# A look at distance to the site's neighbours and change in volume per atom in point defects in crystals that contain oxygen

Collected below are 12 point defects in crystals that contain oxygen and their distance to the site's neighbours and change in volume per atom, each value the result of a MACE-MPA-0 calculation in MACE.

\begin{tabular}{lrrrr}
\hline
crystal & crystal structure & defect & mean distance to neighbours (Å) & change in volume (\%) \\
\hline
La2Si2O7 & P2\_1/m & N-doped, cell of 44 atoms & 1.67 & 0.056 \\
SiO2 & P4\_12\_12 & 25\% Ga & 1.83 & 6.397 \\
ZnSiO3 & R32 & Ga-doped, cell of 40 atoms & 2.00 & 1.744 \\
HfTiO4 & P2\_1 & 25\% Nb & 2.09 & 1.415 \\
Si2GeSnO8 & Pm & In-doped, cell of 48 atoms & 2.11 & 0.091 \\
HfO2 & Pca2\_1 & 12.5\% Nb & 2.11 & -0.628 \\
Ta2O5 & Cmmm & 8.33\% Bi & 2.13 & 1.960 \\
MgO2 & Pa-3 & Pb-doped, cell of 48 atoms & 2.24 & 1.966 \\
Na2IrO3 & C2/m & 25\% Bi & 2.30 & 5.218 \\
SnO2 & rutile & 3.12\% P & 2.34 & 2.889 \\
CaSc2O4 & Cmcm & In-doped, cell of 42 atoms & 2.35 & -0.224 \\
Sr2TaGaO6 & I4/m & Cl-doped, cell of 40 atoms & 2.37 & 2.410 \\
\hline
\end{tabular}

- SiO2 with 25% Ga tops the list for change in volume per atom with 6.397 %, while HfO2 with 12.5% Nb comes last with -0.628 %.
- Whatever connection there may be between distance to the site's neighbours and change in volume per atom, it does not show up in these numbers.
- SnO2 with 3.12% P and In-doped CaSc2O4 have nearly the same distance to the site's neighbours, 2.34 Å and 2.35 Å, but clearly different changes in volume per atom: 2.889 % and -0.224 %.